The table below gives the formation energy and band gap of 12 crystals of space group C2/c, calculated with r2SCAN in GPAW. The mean atomic mass is not a result of the calculations. It follows directly from the formula.

| crystal | mean atomic mass (u) | formation energy (eV/atom) | band gap (eV) |
|---|---|---|---|
| MgZn2 | 52 | −0.03 | 0.0 |
| ScTaO4 | 48 | −3.43 | 4.2 |
| Pb3TeSe2 | 151 | −0.60 | 0.7 |
| NiSi | 43 | −0.27 | 0.0 |
| PtP2 | 86 | −0.67 | 0.3 |
| NiP2 | 40 | −0.41 | 0.5 |
| TaNb3N4 | 64 | −1.31 | 0.0 |
| ZrTi2N3 | 38 | −1.88 | 0.0 |
| Ta3NbN4 | 86 | −1.26 | 0.0 |
| PdP2 | 56 | −0.49 | 0.6 |
| HfNb3N4 | 64 | −1.45 | 0.0 |
| Li7TaAs4 | 44 | −0.82 | 1.9 |

Among these crystals, MgZn2 has the highest formation energy (−0.03 eV/atom) and ScTaO4 the lowest (−3.43 eV/atom). There is no clear connection between the band gap and the formation energy of these crystals. The mean formation energy is −1.71 eV/atom among the 4 crystals that contain tantalum and −0.72 eV/atom among those that do not. The formation energy drops steadily as one element is replaced by the next heavier member of its group (NiP2 −0.41 eV/atom, PdP2 −0.49 eV/atom, PtP2 −0.67 eV/atom).